Exercise: comparing change in volume per atom, density of states near the Fermi level and distance to the site's neighbours across point defects in crystals that contain aluminium

Here we look at 14 point defects in crystals that contain aluminium. Their change in volume per atom, density of states near the Fermi level and distance to the site's neighbours were calculated with PBE, using VASP, and are collected in the table.

```
crystal     crystal structure                                                             defect  change in volume (%)  DOS within 0.4 eV of the Fermi level (states/eV per atom)  mean distance to neighbours (Å)
Al2Ir                  P4/mmm                                         Ni-doped, cell of 24 atoms                -1.062                                                        0.3                           2.5715
Hf2Al3Cu                 R-3m                                         Zn-doped, cell of 24 atoms                -0.288                                                        0.7                           2.5959
Al                        fcc                                                            3.7% Pb                 4.133                                                        0.5                           2.9829
Al4Ni2AgRu               R-3m                                                             25% Si                -1.633                                                        0.4                           2.7295
Al3Ni                    R-3m                                                            3.7% Cd                 1.308                                                        0.4                           2.6564
Ti6Al16Pt7              Fm-3m                                         Cd-doped, cell of 29 atoms                 1.782                                                        0.4                           2.8521
AlGaAsN                Pmc2_1                                                              25% O                 1.709                                                        0.1                           2.0866
Al13Os4                  C2/m                                                           3.85% Cd                 1.239                                                        0.3                           2.9142
Zr2AlN               P6_3/mmc                                                           12.5% Ge                -0.552                                                        0.4                           3.1001
ZrAl3                  I4/mmm                                         Cd-doped, cell of 36 atoms                 0.940                                                        0.4                           2.9701
Al4CuRu                P4/mmm                                                           12.5% Pt                 0.348                                                        0.4                           2.6289
ZrTiAl2Sb2               F222                                                             25% As                -3.452                                                        0.5                           3.1122
ZrAlB4                   Pmmm  Hf-doped, +1% biaxial strain in the (001) plane, cell of 24 atoms                -0.169                                                        0.2                           2.4921
Al3GaPN3                 P3m1                                                           16.7% Zn                 1.046                                                        0.1                           1.9678
```

Crystals with a higher density of states near the Fermi level mostly have a larger distance to the site's neighbours as well. A case that runs against it is Zn-doped Hf2Al3Cu, whose density of states near the Fermi level of 0.7 states/eV per atom exceeds the 0.4 states/eV per atom of Zr2AlN with 12.5% Ge, while its distance to the site's neighbours of 2.5959 Å is smaller than the value for Zr2AlN with 12.5% Ge, 3.1001 Å.